This section reports net spin moment per atom, lattice parameter c and lattice parameter b of 10 crystals of space group Cmm2, computed with PBE in the unnamed plane-wave code.

| crystal | net moment per atom (μB) | c (Å) | b (Å) |
|---|---|---|---|
| HfTi2VO8 | 0.083 | 6.07 | 6.66 |
| HfTi2WO8 | 0.157 | 6.11 | 6.77 |
| HfTi2MoO8 | 0.167 | 6.13 | 6.73 |
| HfTi2NbO8 | 0.078 | 6.14 | 6.77 |
| VIr2RuO8 | 0.055 | 6.20 | 6.42 |
| NbIr2RuO8 | 0.048 | 6.23 | 6.63 |
| TaIr2RuO8 | 0.069 | 6.25 | 6.62 |
| ZrFe3Mo3Si6 | 0.493 | 8.13 | 9.04 |
| ZrFe3Mo3Ge6 | 0.541 | 8.41 | 9.21 |
| ZrFe3Mo3Sn6 | 0.586 | 9.20 | 9.61 |

The net spin moment per atom ranges from 0.048 μB for NbIr2RuO8 to 0.586 μB for ZrFe3Mo3Sn6. Crystals with a larger lattice parameter b tend to have a larger net spin moment per atom as well, though not in every case. HfTi2NbO8 and HfTi2MoO8 do not follow this tendency. HfTi2NbO8 has the larger lattice parameter b (6.77 Å against 6.73 Å), but its net spin moment per atom (0.078 μB) is smaller than that of HfTi2MoO8 (0.167 μB). The mean net spin moment per atom is 0.094 μB over the 7 crystals that contain oxygen and 0.540 μB over all other entries. The net spin moment per atom shows no steady trend along VIr2RuO8 0.055 μB, NbIr2RuO8 0.048 μB, TaIr2RuO8 0.069 μB.